# Crystals that contain selenium: minimum optical phonon frequency and Young's modulus

The table we put together listed the minimum optical phonon frequency and Young's modulus of 8 crystals that contain selenium, all calculated with PBE+D3(BJ) in the unnamed plane-wave code.

```
crystal    structure  min. optical phonon at Γ (cm⁻¹)  Young's modulus (GPa)
Zr2TeSeS2         Pm                            75.22                     55
ZrSeS           C2/m                            65.78                     65
Mo2Te3Se        P3m1                            30.89                     94
Sn3Se2S4       P-3m1                            23.05                     54
Ga3InSeS3       P3m1                            20.86                     48
Bi2TeSe         P3m1                            19.77                     61
InSe           P-6m2                            19.37                     38
GaInSe2        P-3m1                            17.72                     41
```

Looking down the minimum optical phonon frequency column, Zr2TeSeS2 came out on top with 75.22 cm⁻¹, while GaInSe2 was at the other end with 17.72 cm⁻¹. When we lined up minimum optical phonon frequency against Young's modulus, the crystals with a higher minimum optical phonon frequency mostly had a higher Young's modulus too, though not in every case. Zr2TeSeS2 and Mo2Te3Se were among the cases that broke the trend. With 75.22 cm⁻¹, Zr2TeSeS2 had a minimum optical phonon frequency that was higher than the 30.89 cm⁻¹ of Mo2Te3Se, and still its Young's modulus of 55 GPa was lower than the 94 GPa of Mo2Te3Se. Likewise, when we put Sn3Se2S4 next to Bi2TeSe, Sn3Se2S4 had the higher minimum optical phonon frequency at 23.05 cm⁻¹ compared with 19.77 cm⁻¹, but for Young's modulus it was the other way round from what the trend suggested, with 54 GPa for Sn3Se2S4 being lower than 61 GPa for Bi2TeSe. When we split the table, the 4 crystals that contain sulfur averaged a minimum optical phonon frequency of 46.23 cm⁻¹ and the rest one of 21.94 cm⁻¹.